## A table of shear modulus and maximum zone-centre phonon frequency without LO shift for crystals that contain antimony

The table below lists the shear modulus and maximum zone-centre phonon frequency without LO shift of 10 crystals that contain antimony, calculated with PET-OMat-S in UPET. The mean atomic mass is not a calculated result. It follows directly from the formula.

```
crystal	shear modulus (GPa)	max. phonon at Γ, no LO shift (cm⁻¹)	mean atomic mass (u)
CoOsSb4 (P2/m)	71.48	254	122.7
Mn2FeCuSb2 (R3m)	40.00	231	78.8
CuAgSb2 (P-3m1)	16.79	168	103.7
Si3Sb4 (P31c)	14.32	331	81.6
In3SbP2 (Imm2)	26.48	300	88.0
InAuPdSb (P3m1)	17.37	180	135.0
LaFe2SbO6 (R3)	46.06	642	46.8
ZnAlSbTe (R3m)	25.56	306	85.4
AlGa5Sb6 (R3)	27.49	291	92.2
Al4SbAsP2 (Cm)	38.93	414	45.8
```

The maximum zone-centre phonon frequency without LO shift ranges from 168 cm⁻¹ for CuAgSb2 up to 642 cm⁻¹ for LaFe2SbO6. Compare the mean atomic mass and maximum zone-centre phonon frequency without LO shift columns: a higher mean atomic mass tends to go with a lower maximum zone-centre phonon frequency without LO shift. An exception is In3SbP2: its mean atomic mass is higher than that of Mn2FeCuSb2 (88.0 u against 78.8 u), yet its maximum zone-centre phonon frequency without LO shift is higher (300 cm⁻¹ against 231 cm⁻¹).